### Crystals of four elements: volumes per atom

For 18 crystals of four elements I calculated the volumes per atom with PET-MAD-S 1.6, running the calculations in UPET. The table lists the results. Note on the mean atomic mass: it is derived from the formula, not from the calculations.

```
crystal,structure,mean atomic mass (u),volume per atom (Å³)
CsYZnTe3,Cmcm,112,36.593
Cs2SnBr3Cl3,R-3m,81,34.426
NaLaTeSe,R3m,92,31.237
In4SbAs2P,Pm,95,29.189
Zr2CdPbS6,Pmm2,69,26.473
Zn4PtTe4Se,P4mm,105,24.106
AlGaSbP3,Imm2,52,23.408
Zr2HfGeS8,C222,58,23.361
TaNbW2S8,Cmm2,75,19.358
ZrTi2WGe4,I-4m2,83,17.668
Rb2AgPO4,P2_1/m,47,16.614
RbNaBeF4,P6_3,28,16.134
CoCuAgSn,Pmm2,87,14.977
ScAlIn4N6,Cm,51,14.437
TiGeN2O,Cm,33,14.228
WMoTeO9,P3m1,46,13.602
WMoSiC,P3m1,80,12.490
YSc2InN4,R3m,44,12.414
```

The volume per atom ranges from 12.414 Å³ for YSc2InN4 up to 36.593 Å³ for CsYZnTe3. Most crystals with a larger volume per atom also come out with a higher mean atomic mass. Compare AlGaSbP3 with CoCuAgSn. With 23.408 Å³ against 14.977 Å³, AlGaSbP3 has a larger volume per atom, yet its mean atomic mass of 52 u is lower than the 87 u of CoCuAgSn. Rb2AgPO4 is a further exception when compared with WMoSiC. Its volume per atom of 16.614 Å³ is larger than the 12.490 Å³ of WMoSiC, and still its mean atomic mass of 47 u is lower than the 80 u of WMoSiC. The mean volume per atom comes to 13.693 Å³ over the 3 crystals that contain nitrogen, and to 22.642 Å³ over all others. Although WMoSiC (12.490 Å³) and YSc2InN4 (12.414 Å³) are close in volume per atom, their mean atomic mass differs clearly, with 80 u for WMoSiC against 44 u for YSc2InN4.